Calculations with GFN1-xTB in tblite give the maximum shift of a host atom and outward shift of the neighbours of the 9 point defects in crystals that contain silicon listed here.

| crystal | crystal structure | defect | max. shift of a host atom (Å) | mean outward shift of neighbours (Å) |
|---|---|---|---|---|
| Si2Ge5Sn | P3m1 | Ge vacancy (next to 3 Si and 1 Sn), cell of 31 atoms | 2.05 | −0.5 |
| Si5Sn | P3m1 | Si vacancy (site 4 of 5), cell of 23 atoms | 1.22 | −0.5 |
| Si6SnC | P-42m | C vacancy, cell of 31 atoms | 0.31 | −0.1 |
| SiGe3 | R-3m | Ge-on-Si antisite, cell of 72 atoms | 0.04 | 0.0 |
| Si2Ge3Sn | P3m1 | Ge-on-Si antisite (site 1 of 2), cell of 24 atoms | 0.06 | 0.0 |
| Si2Ge | C2/m | Ge-on-Si antisite (next to 2 Ge and 2 Si), −3% biaxial strain in the (001) plane, cell of 36 atoms | 0.05 | 0.0 |
| CoSi2 | fluorite | Si-on-Co antisite, cell of 24 atoms | 0.13 | 0.1 |
| SiGe4C5 | Cm | Si-on-C antisite (site 1 of 5), cell of 30 atoms | 0.27 | 0.3 |
| TiSi5C6 | P3m1 | Ti vacancy, cell of 47 atoms | 1.23 | 0.6 |

Of the crystals listed, 4 contain tin. Their mean outward shift of the neighbours is −0.3 Å, while that of the others is 0.2 Å. Knowing the outward shift of the neighbours of a crystal in this table says little about its maximum shift of a host atom.